We calculated the volume per atom, density of states near the Fermi level and density of 9 crystals of space group P4/mmm that contain cobalt with LDA. The runs were done in GPAW. The table shows the results.

```
crystal     volume per atom (Å³)  DOS within 0.2 eV of the Fermi level (states/eV per atom)  density (g/cm³)
Al4CoPt                     15.6                                                        0.5              6.4
CoPdSi4                     13.8                                                        0.2              5.6
Ti2TaCo3                    12.5                                                        0.9             10.0
Al4CoNi2Ag                  12.3                                                        0.5              6.6
TaCo2Ru                     12.2                                                        1.0             13.6
TiTaCo6                     11.0                                                        1.1             11.0
CoNiP2                      10.8                                                        0.6              6.9
MnFe2Co                     10.4                                                        1.3              9.0
CoNiB2                       7.4                                                        0.5              7.8
```

The largest value of the density of states near the Fermi level is 1.3 states/eV per atom, for MnFe2Co. The smallest is 0.2 states/eV per atom, for CoPdSi4. The density of states near the Fermi level and the density tend to rise together. A higher density of states near the Fermi level mostly goes with a higher density. The tendency does not hold for MnFe2Co and TaCo2Ru. The density of states near the Fermi level of MnFe2Co is higher (1.3 states/eV per atom, against 1.0 states/eV per atom for TaCo2Ru). Its density is lower (9.0 g/cm³, against 13.6 g/cm³). Among the crystals, 3 contain tantalum. On average, their density of states near the Fermi level is 1.0 states/eV per atom. The remaining crystals average 0.6 states/eV per atom.